The formation energy and band gap given here for 8 crystals of space group P-42m came from PBE calculations run in GPAW.

```json
[
  {"crystal": "Si6SnC", "formation energy (eV/atom)": 0.3087, "band gap (eV)": 0.00},
  {"crystal": "MgZn5Sb4", "formation energy (eV/atom)": 0.0642, "band gap (eV)": 0.00},
  {"crystal": "Ga2FeTe4", "formation energy (eV/atom)": -0.1971, "band gap (eV)": 0.00},
  {"crystal": "Cu2HgI4", "formation energy (eV/atom)": -0.3552, "band gap (eV)": 0.35},
  {"crystal": "Zn2CdHgTe4", "formation energy (eV/atom)": -0.3875, "band gap (eV)": 0.35},
  {"crystal": "Zn2CdHgSe4", "formation energy (eV/atom)": -0.5591, "band gap (eV)": 0.30},
  {"crystal": "Zn2CdHgS4", "formation energy (eV/atom)": -0.6056, "band gap (eV)": 0.91},
  {"crystal": "Zr3HfSe8", "formation energy (eV/atom)": -1.0854, "band gap (eV)": 0.49}
]
```

The series Zn2CdHgS4 0.91 eV, Zn2CdHgSe4 0.30 eV, Zn2CdHgTe4 0.35 eV differed in only one element, taken from successive rows of one group, yet its band gap followed no single direction. A higher formation energy tended to go with a smaller band gap in this table. An example that did not follow was Cu2HgI4 against Zn2CdHgSe4. The formation energy was -0.3552 eV/atom for Cu2HgI4 and -0.5591 eV/atom for Zn2CdHgSe4, yet the band gap of Cu2HgI4 (0.35 eV) was larger than that of Zn2CdHgSe4 (0.30 eV). Averaged over the 4 crystals that contain mercury, the band gap was 0.48 eV. For the remaining crystals the mean was 0.12 eV. Measured band gaps are usually larger than those calculated with PBE.